Band gaps of crystals of space group P-6m2 that contain nitrogen

We calculated the band gaps of 6 crystals of space group P-6m2 that contain nitrogen. The method was PBEsol, and the program was FLEUR MaX-R8.1. The structures used here come from an earlier relaxation with PBE+D3(BJ). The mean atomic mass is not a calculated result. It follows from the formula.

| crystal | band gap (eV) | mean atomic mass (u) |
|---|---|---|
| AlBN2 | 2.302 | 16.45 |
| AlBPN | 0.551 | 20.69 |
| GaBPN | 0.229 | 31.38 |
| InN | 0.000 | 64.41 |
| AlBSbN | 0.000 | 43.39 |
| InBPN | 0.000 | 42.65 |

The table shows a trend. When the band gap is larger, the mean atomic mass is mostly lower. The band gap decreases steadily along AlBPN 0.551 eV, GaBPN 0.229 eV, InBPN 0.000 eV. Here one element goes down a group of the periodic table.

Band gaps calculated with PBEsol are usually smaller than measured ones.